Band gap and volume per atom of crystals of space group Pm

Here are the band gap and volume per atom of 8 crystals of space group Pm, as obtained from PBEsol calculations with VASP 6.6.1. The mean atomic mass column needs no calculation, since it is fixed by the formula.

```
crystal	band gap (eV)	volume per atom (Å³)	mean atomic mass (u)
GaInAg7Au	0.000	17.24	114
Cu2Ag3AuSn2	0.000	16.94	111
In2AsN	0.000	21.16	80
In2Ni4CuAg	0.000	13.49	79
ZrCu2PbS4	0.284	19.37	69
AlGaIn3As2P3	0.210	24.27	68
AlGaSbP	0.299	24.23	62
Sc3BN4	0.702	12.00	25
```

The mean atomic mass and the band gap tend to move in opposite directions in this table. ZrCu2PbS4 has a higher mean atomic mass than AlGaIn3As2P3 (69 u vs. 68 u), yet the band gap of ZrCu2PbS4 is larger: 0.284 eV vs. 0.210 eV. For the 3 crystals that contain silver, the mean band gap comes to 0.000 eV, compared with 0.299 eV for all other entries. Band gaps calculated with PBEsol are usually smaller than measured ones.